Computed maximum atomic spin moment and gap between filled and empty levels for point defects in crystals that contain zinc

We calculated the maximum atomic spin moment and gap between filled and empty levels of 9 point defects in crystals that contain zinc using PBE0 as implemented in VASP, and the results are collected in the following table. The geometries were taken from earlier relaxations performed with PBEsol.

```
crystal	crystal structure	defect	max. spin moment of an atom (μB)	gap between filled and empty levels (eV)
ZnCr2O4	spinel	O vacancy, cell of 27 atoms	3.0	3.9
ZnH4SeN2	P2_1	N-on-Se antisite, cell of 32 atoms	0.6	2.4
ZnSiN2	R3m	Zn vacancy, cell of 27 atoms	0.4	1.9
Mg2ZnCdS4	Pm	P-doped, cell of 32 atoms	0.3	1.8
ZnGeN2	R3m	Zn vacancy, −0.8% biaxial strain in the (0001) plane, cell of 27 atoms	0.4	1.8
K4ZnP2	R-3m	P vacancy, +1% biaxial strain in the (0001) plane, cell of 27 atoms	0.1	1.1
ZnTe	wurtzite	Bi-doped, cell of 36 atoms	0.3	0.8
Zn3Cd3Se2S4	P3m1	Bi-doped, cell of 36 atoms	0.2	0.7
K4ZnAs2	R-3m	Al-doped, cell of 28 atoms	0.0	0.2
```

A larger gap between filled and empty levels is mostly found in crystals whose maximum atomic spin moment is also larger. This trend does not hold for every pair, however. Of Bi-doped ZnTe and the P vacancy in K4ZnP2, Bi-doped ZnTe has the larger maximum atomic spin moment (0.3 μB against 0.1 μB), yet its gap between filled and empty levels (0.8 eV) is smaller than that of the P vacancy in K4ZnP2 (1.1 eV). The gap between filled and empty levels is largest for the O vacancy in ZnCr2O4 (3.9 eV) and smallest for Al-doped K4ZnAs2 (0.2 eV).